## Table of bulk modulus, lattice parameter a and elastic constant C44 for crystals of space group F-43m that contain iridium

This entry collects bulk modulus, lattice parameter a and elastic constant C44 for 6 crystals of space group F-43m that contain iridium. None of the values is measured: I calculated all of them in SevenNet 0.13.0 with SevenNet-l3i5.

| crystal | bulk modulus (GPa) | a (Å) | C44 (GPa) |
|---|---|---|---|
| ZrAlIr4 | 268.19 | 7.375 | 91.3 |
| SrTiGaIr | 119.53 | 6.575 | 44.3 |
| SrScIr4 | 188.87 | 7.582 | 63.9 |
| TaMnAlIr | 184.67 | 6.138 | 60.6 |
| LiBeCuIr | 193.32 | 5.605 | 86.3 |
| VFeIrGe | 197.40 | 5.959 | 79.9 |

Of the crystals listed, SrScIr4 has the largest lattice parameter a, 7.582 Å, and LiBeCuIr the smallest, 5.605 Å. I find no clear connection between elastic constant C44 and lattice parameter a among these crystals.